All volume per atom and effective electron mass values in the following table come from r2SCAN calculations in VASP. The table covers 7 crystals of space group R-3.

| crystal | volume per atom (Å³) | electron mass (mₑ) |
|---|---|---|
| RbSn2P3O12 | 13.43 | 0.52 |
| La2AlInO6 | 12.45 | 0.94 |
| RbSn2As3O12 | 14.74 | 0.41 |
| Na2MgC2O6 | 10.30 | 1.22 |
| RbSn2N3O12 | 11.09 | 0.72 |
| RbSn2Sb3O12 | 16.72 | 0.39 |
| LaSn2BiO6 | 16.68 | 0.84 |

Of all entries, RbSn2Sb3O12 has the largest volume per atom, at 16.72 Å³, and Na2MgC2O6 the smallest, at 10.30 Å³. In most cases, the crystals whose volume per atom is larger are those whose effective electron mass is smaller.

Not every pair fits. The effective electron mass of LaSn2BiO6 is larger than that of RbSn2P3O12 (0.84 mₑ against 0.52 mₑ), although the volume per atom of LaSn2BiO6 is larger (16.68 Å³ against 13.43 Å³). A similar volume per atom does not guarantee a similar effective electron mass. For RbSn2Sb3O12 I get 16.72 Å³ and 0.39 mₑ, for LaSn2BiO6 16.68 Å³ and 0.84 mₑ. Along RbSn2N3O12 11.09 Å³, RbSn2P3O12 13.43 Å³, RbSn2As3O12 14.74 Å³, RbSn2Sb3O12 16.72 Å³ only one element is replaced, each time by the next one down the same group, and the volume per atom goes up every time.